Surface energy and mean nearest-neighbour distance across films with (100) faces

Below are calculated surface energy and mean nearest-neighbour distance for 11 films with (100) faces. Method: PET-OMat-S, program: UPET.

```
crystal,crystal structure,film,surface energy (J/m²),mean nearest-neighbour distance (Å)
Li2Sn5(100),P4/mbm,5.1 Å,0.379,2.940
InAg3(100),I4/mmm,6.3 Å,0.763,2.918
Ti2Cu(100),I4/mmm,7.2 Å,2.040,2.670
Al3Cu2Ag(100),C2,6.8 Å,0.606,2.623
VNi3(100),I4/mmm,5.2 Å,2.729,2.456
Cu2GeTeS2(100),Imm2,5.9 Å,0.319,2.308
Ni7RuSi4(100),C2/m,10.1 Å,1.788,2.305
MnPBr(100),Pca2_1,11.7 Å,-0.173,2.288
Hf4N3(100),I4/mmm,11.3 Å,1.612,2.213
ZrTi5N6(100),C2/m,12.8 Å,1.351,2.104
SiGeO4(100),P-42_1m,8.7 Å,0.864,1.779
```

The highest surface energy belongs to VNi3(100) (2.729 J/m²), the lowest to MnPBr(100) (-0.173 J/m²). There is no clear trend linking mean nearest-neighbour distance to surface energy among these crystals.